Listed below are the formation energy, effective electron mass, minimum direct gap and mean nearest-neighbour distance of 8 crystals of space group Pm that contain nitrogen. The values were calculated with VASP at the PBEsol level.

```
crystal      formation energy (eV/atom)  electron mass (mₑ)  minimum direct gap (eV)  mean nearest-neighbour distance (Å)
AlGaB4N6                        −0.9226               0.430                    2.714                               1.5926
YSc2Ga3N6                       −1.0348               0.342                    1.155                               2.1191
YScAl2N4                        −1.4388               0.284                    2.661                               1.9525
YScGa2N4                        −1.0764               0.278                    1.931                               1.9973
YAl4Ga3N8                       −1.1009               0.249                    2.581                               1.9211
YScIn2N4                        −0.8939               0.239                    1.181                               2.2994
Al3Ga2In3N8                     −0.6691               0.168                    1.111                               1.9409
ZnAl2SnN4                       −0.7296               0.166                    0.781                               1.9219
```

A broad positive correlation between minimum direct gap and effective electron mass is observed, with a larger minimum direct gap mostly going together with a larger effective electron mass. This tendency is not followed by YAl4Ga3N8 and YSc2Ga3N6. Although the minimum direct gap of YAl4Ga3N8 is larger (2.581 eV against 1.155 eV), its effective electron mass of 0.249 mₑ is smaller than the 0.342 mₑ of YSc2Ga3N6. AlGaB4N6 and YScAl2N4 have nearly the same minimum direct gap (2.714 eV and 2.661 eV) but clearly different effective electron masses (0.430 mₑ and 0.284 mₑ).